Crystals that contain boron: volume per atom and density

For 16 crystals that contain boron I have computed the volume per atom and density with r2SCAN, using the unnamed code. The results are collected in the table below. The mean atomic mass in the table is not a result of the calculations. It follows directly from the chemical formula.

| crystal | mean atomic mass (u) | volume per atom (Å³) | density (g/cm³) |
|---|---|---|---|
| In2BAs3 (P3m1) | 77.5 | 23.57 | 5.5 |
| GaBSb2 (P-4m2) | 81.0 | 23.13 | 5.8 |
| Ga3BAs4 (Pmm2) | 65.0 | 20.24 | 5.3 |
| Ga2BAs3 (P3m1) | 62.5 | 19.71 | 5.3 |
| InB3As4 (Pmm2) | 55.9 | 16.73 | 5.5 |
| B2BiP (P-4m2) | 65.4 | 15.58 | 7.0 |
| Zr2B3 (P-3m1) | 43.0 | 13.63 | 5.2 |
| BP (zinc blende) | 20.9 | 11.67 | 3.0 |
| RhIr2B2 (I4/mmm) | 101.8 | 11.28 | 15.0 |
| B3AsN2 (P3m1) | 22.6 | 8.29 | 4.5 |
| B3AsN2 (Imm2) | 22.6 | 8.21 | 4.6 |
| B3AsN2 (I-4m2) | 22.6 | 8.17 | 4.6 |
| B4AsN3 (P-43m) | 20.0 | 7.72 | 4.3 |
| B4AsN3 (Pmm2) | 20.0 | 7.61 | 4.4 |
| BN (wurtzite) | 12.4 | 5.89 | 3.5 |
| BN (NiAs type) | 12.4 | 5.38 | 3.8 |

No crystal in the table exceeds RhIr2B2 in density (15.0 g/cm³), and none falls below BP (3.0 g/cm³). On the whole, crystals with a higher mean atomic mass also have a higher density, although the rule is not without exceptions. I note an exception in Ga3BAs4 and InB3As4. Although Ga3BAs4 has a higher mean atomic mass (65.0 u) than InB3As4 (55.9 u), its density of 5.3 g/cm³ is lower than the 5.5 g/cm³ found for InB3As4. Comparing Ga3BAs4 with InB3As4, the heavier atoms of Ga3BAs4 are outweighed by the larger space they fill. With a volume per atom of 20.24 Å³ against 16.73 Å³, Ga3BAs4 ends up as the less dense crystal. Likewise, BP has a higher mean atomic mass than BN (NiAs type), at 20.9 u against 12.4 u, while its density of 3.0 g/cm³ is nonetheless lower than the value of 3.8 g/cm³ for BN (NiAs type). Despite its heavier atoms, BP is less dense than BN (NiAs type). The reason is the volume per atom, 11.67 Å³ for BP and 5.38 Å³ for BN (NiAs type).